### Crystals of space group P-6m2: calculated Poisson's ratio, formation energy and elastic constant C44

This table collects the Poisson's ratio, formation energy and elastic constant C44 of 8 crystals of space group P-6m2. Each value was calculated in VASP with PBEsol.

```
crystal     Poisson's ratio  formation energy (eV/atom)  C44 (GPa)
Al3Ag                  0.33                       -0.04       32.8
BaAlSi                 0.20                       -0.42       38.5
AlGaIn2Se6             0.36                       -0.46       28.9
AlGaIn2S6              0.34                       -0.64       40.0
Na2Be3S4               0.29                       -0.94        6.3
CaZnO2                 0.36                       -2.09       62.8
AlGaIn2O6              0.31                       -2.10      101.9
Y2CuAgO4               0.38                       -2.40       11.5
```

No clear trend connects the elastic constant C44 with the Poisson's ratio among these crystals. The series AlGaIn2O6 101.9 GPa, AlGaIn2S6 40.0 GPa, AlGaIn2Se6 28.9 GPa differs in only one element, taken from successive rows of the same group. The elastic constant C44 falls at each step. Averaged over the 3 crystals that contain oxygen, the elastic constant C44 is 58.7 GPa. For the remaining crystals the mean is 29.3 GPa. The elastic constant C44 ranges from 6.3 GPa for Na2Be3S4 to 101.9 GPa for AlGaIn2O6.